**Maximum atomic spin moment and volume per atom of crystals that contain iron**

The table lists the maximum atomic spin moment and volume per atom of 9 crystals that contain iron, calculated with PBE in VASP 6.6.1.

| crystal | structure | max. spin moment of an atom (μB) | volume per atom (Å³) |
|---|---|---|---|
| Zr2FeIr5B2 | P4/mbm | 3.0 | 13.8 |
| Ca3Fe3Sb4 | Fdd2 | 2.5 | 23.9 |
| Lu5In4Fe2 | Pbam | 1.6 | 22.5 |
| LuFe4Ge2 | Pnnm | 2.2 | 14.5 |
| Fe4C | Pm-3m | 3.0 | 10.7 |
| FeAuPd2Ge2 | Pnma | 2.4 | 15.4 |
| FeNiPtMo | P4mm | 2.8 | 13.6 |
| MnFe4Ni3Pt2 | Pm | 3.4 | 12.6 |
| Ti2Cr2FeSb2 | I4/m | 1.6 | 17.0 |

For most pairs of crystals in the table, the one with the larger maximum atomic spin moment has the smaller volume per atom. Ca3Fe3Sb4 and LuFe4Ge2 do not follow this trend. Ca3Fe3Sb4 has the larger maximum atomic spin moment (2.5 μB against 2.2 μB), but its volume per atom is larger (23.9 Å³ against 14.5 Å³). Calculations of this kind do not establish whether all of these crystals can be synthesized. Some of them exist only as computed structures.